Crystals of space group P-3m1 that contain oxygen: volume per atom, density and band gap

Here we list volume per atom, density and band gap for 7 crystals of space group P-3m1 that contain oxygen. The calculations used PBE and were run in VASP.

```
crystal       volume per atom (Å³)  density (g/cm³)  band gap (eV)
NaLiV2O4                      9.01            4.513            0.8
As2O3                        11.90            5.519            0.8
BaSr2HfTi2O9                 13.10            6.176            2.2
Sb2O3                        14.43            6.710            0.4
Ni2CuO3                       9.38            6.753            0.0
Eu2O3                        14.73            7.933            0.0
Bi2O3                        15.80            9.792            1.1
```

Among these crystals, the density of Bi2O3 is highest, at 9.792 g/cm³. The density of NaLiV2O4 is lowest, at 4.513 g/cm³. Crystals with a larger volume per atom mostly have a higher density as well. There are exceptions. Compare BaSr2HfTi2O9 and Ni2CuO3. BaSr2HfTi2O9 has the larger volume per atom, 13.10 Å³ against 9.38 Å³. But its density is lower, 6.176 g/cm³ against 6.753 g/cm³. Density is the mean atomic mass divided by the volume per atom. With mass in u and volume in Å³, multiply by 1.6605 to get g/cm³. In the series As2O3 5.519 g/cm³, Sb2O3 6.710 g/cm³, Bi2O3 9.792 g/cm³, one element moves down its group. The density rises at each step.